**Films with (001) faces: electron affinity and band gap**

The table lists the electron affinity and band gap of 6 films with (001) faces. All values were calculated with HSE06 in VASP 6.6.1. Before these calculations, the structures had been relaxed with PBE.

```
crystal       crystal structure                    film  electron affinity (eV)  band gap (eV)
SnO2(001)                     –  8 Å, Sn at the surface                    5.71          1.972
ZrSiO4(001)              I4_1/a                  10.6 Å                    2.87          5.670
TiGe2O6(001)                 C2                  17.6 Å                    3.66          5.694
GaN(001)              rock salt                   6.4 Å                    4.60          0.612
LiCl(001)             rock salt                   7.7 Å                    1.07          6.938
MgTi2O5(001)               Cmcm                  10.1 Å                    3.35          3.868
```

In most pairs of crystals, the one with the larger electron affinity has the smaller band gap. Not every crystal fits. SnO2(001) has the larger electron affinity (5.71 eV, against 4.60 eV for GaN(001)) but the larger band gap (1.972 eV, against 0.612 eV). LiCl(001) has the largest band gap in the table, 6.938 eV. The smallest band gap belongs to GaN(001), at 0.612 eV.